### Results for crystals that contain niobium: density and mean nearest-neighbour distance

Listed below are 6 crystals that contain niobium together with their density and mean nearest-neighbour distance, as calculated with r2SCAN using GPAW. The mean atomic mass in the table is not a calculated result but follows directly from the chemical formula.

```
crystal	density (g/cm³)	mean atomic mass (u)	mean nearest-neighbour distance (Å)
NbVC2 (P4/mmm)	6.82	42.0	2.16
Hf2NbNiSi4 (Pm)	8.14	77.6	2.45
TaNbGa6 (P4/mmm)	9.18	86.5	2.68
Hf5NbN6 (P-3m1)	12.89	89.1	2.25
Ba2NbSbSe6 (P-3m1)	5.26	96.3	2.81
Nb2PtW (Amm2)	14.01	141.2	2.75
```

Crystals with a higher mean atomic mass tend to have a larger mean nearest-neighbour distance as well. The comparison of Hf5NbN6 with Hf2NbNiSi4 departs from the trend: the mean atomic mass is 89.1 u for Hf5NbN6 and 77.6 u for Hf2NbNiSi4, but the mean nearest-neighbour distance is 2.25 Å and 2.45 Å, so Hf5NbN6 has the smaller value. With 2.81 Å, the mean nearest-neighbour distance of Ba2NbSbSe6 is the largest in the table. That of NbVC2, 2.16 Å, is the smallest.